Table of Debye temperature and Young's modulus for crystals of three elements

For 10 crystals of three elements, the Debye temperature and Young's modulus were calculated with PBEsol using the unnamed plane-wave code. The results are given in the table below. The values of mean atomic mass were taken from the formulas and were not part of the computed results.

```
crystal,structure,mean atomic mass (u),elastic Debye temperature (K),Young's modulus (GPa)
SrCaO4,C2/m,31.9,416.5,91.46
NbAl10W,P312,45.5,566.7,216.75
In2ICl,C2/m,98.0,134.8,22.23
AuSnSb,Pmn2_1,145.8,181.6,65.93
NbAl6W,Cmmm,54.8,535.9,237.85
WMo3N4,P2/m,66.0,731.4,620.69
MgTi2O4,spinel,26.3,569.2,155.41
LaTaO4,P2_1,64.0,391.4,167.44
CoMoSi4,P4/mmm,44.5,672.2,327.30
ScAl3N4,P-43m,22.7,725.5,208.84
```

When the crystals were compared pairwise, the one with the higher Debye temperature usually also had the higher Young's modulus. The trend was broken by MgTi2O4 and NbAl6W: although the Debye temperature was higher for MgTi2O4 (569.2 K) than for NbAl6W (535.9 K), the Young's modulus of MgTi2O4 was lower, at 155.41 GPa against 237.85 GPa. With 731.4 K, WMo3N4 showed the highest Debye temperature of all entries. At the other end, the Debye temperature of In2ICl was 134.8 K. Although the Debye temperature of WMo3N4 (731.4 K) was close to that of ScAl3N4 (725.5 K), the Young's modulus differed markedly, at 620.69 GPa against 208.84 GPa.